**Band gap and effective electron mass of crystals of space group P-4m2**

Here are 16 crystals of space group P-4m2 with their band gap and effective electron mass. The values come from GLLB-SC calculations run in GPAW 26.7.0. All structures come from an earlier relaxation with PBEsol. The mean atomic mass is simply taken from each formula and isn't part of the calculated results.

| crystal | band gap (eV) | mean atomic mass (u) | electron mass (mₑ) |
|---|---|---|---|
| ZnCd2HgSe4 | 0.9 | 101 | 0.1 |
| ZnCd2HgTe4 | 0.9 | 125 | 0.1 |
| ZrHfSe4 | 0.9 | 98 | 0.5 |
| CdHgS2 | 1.1 | 94 | 0.1 |
| MgHgSe2 | 1.6 | 96 | 0.1 |
| ZrHfS4 | 1.8 | 66 | 0.5 |
| Cd2SeS | 1.8 | 84 | 0.1 |
| CdPbS2 | 2.2 | 96 | 0.4 |
| Al2AsP | 2.2 | 40 | 0.3 |
| CdZnS2 | 2.8 | 60 | 0.2 |
| ZrGeO4 | 2.8 | 38 | 0.3 |
| Be2TeSe | 3.0 | 56 | 0.3 |
| ScGaN2 | 3.5 | 36 | 0.3 |
| ZrHf2TiO8 | 4.3 | 52 | 1.9 |
| ZrHfN2F2 | 6.2 | 56 | 2.1 |
| ZrHfO4 | 7.4 | 56 | 1.1 |

ZrHfO4 7.4 eV, ZrHfS4 1.8 eV, ZrHfSe4 0.9 eV: a step down the group each time, and each time a drop in the band gap. Band gap and mean atomic mass tend to move in opposite directions here. The crystals with a larger band gap mostly show a lower mean atomic mass. Compare ZrHfN2F2 and ZrGeO4: ZrHfN2F2 has a band gap of 6.2 eV and ZrGeO4 one of 2.8 eV, so ZrHfN2F2 has the larger band gap. Its mean atomic mass is higher, though: 56 u for ZrHfN2F2, 38 u for ZrGeO4. The 3 crystals that contain oxygen have a mean band gap of 4.8 eV, the others one of 2.2 eV.